Shear moduli across crystals of space group Pm-3m

Calculated shear moduli for 9 crystals of space group Pm-3m follow. Method: LDA, program: SIESTA. The mean atomic mass column comes from the chemical formula, not from the calculations.

<table>
<tr><th>crystal</th><th>shear modulus (GPa)</th><th>mean atomic mass (u)</th></tr>
<tr><td>Mg8Si3Ge</td><td>48.92</td><td>29.28</td></tr>
<tr><td>Ti4C3N</td><td>215.49</td><td>30.19</td></tr>
<tr><td>Sc3InN4</td><td>149.36</td><td>38.21</td></tr>
<tr><td>Nb4C3N</td><td>211.64</td><td>52.71</td></tr>
<tr><td>ScGe4Sn3</td><td>14.81</td><td>86.45</td></tr>
<tr><td>ScSn3As4</td><td>44.13</td><td>87.60</td></tr>
<tr><td>CaSn3Te4</td><td>28.06</td><td>113.33</td></tr>
<tr><td>Pb4TeSe3</td><td>30.57</td><td>149.16</td></tr>
<tr><td>Pb4Te3Se</td><td>29.86</td><td>161.32</td></tr>
</table>

The highest shear modulus in the table belongs to Ti4C3N (215.49 GPa), the lowest to ScGe4Sn3 (14.81 GPa). In most pairs of crystals, the one with the higher shear modulus has the lower mean atomic mass. The tendency does not hold for Pb4TeSe3 and ScGe4Sn3. Despite a higher shear modulus (30.57 GPa against 14.81 GPa), Pb4TeSe3 has a higher mean atomic mass, 149.16 u against 86.45 u. Mean shear modulus: 192.16 GPa for the 3 crystals that contain nitrogen, 32.73 GPa for the rest.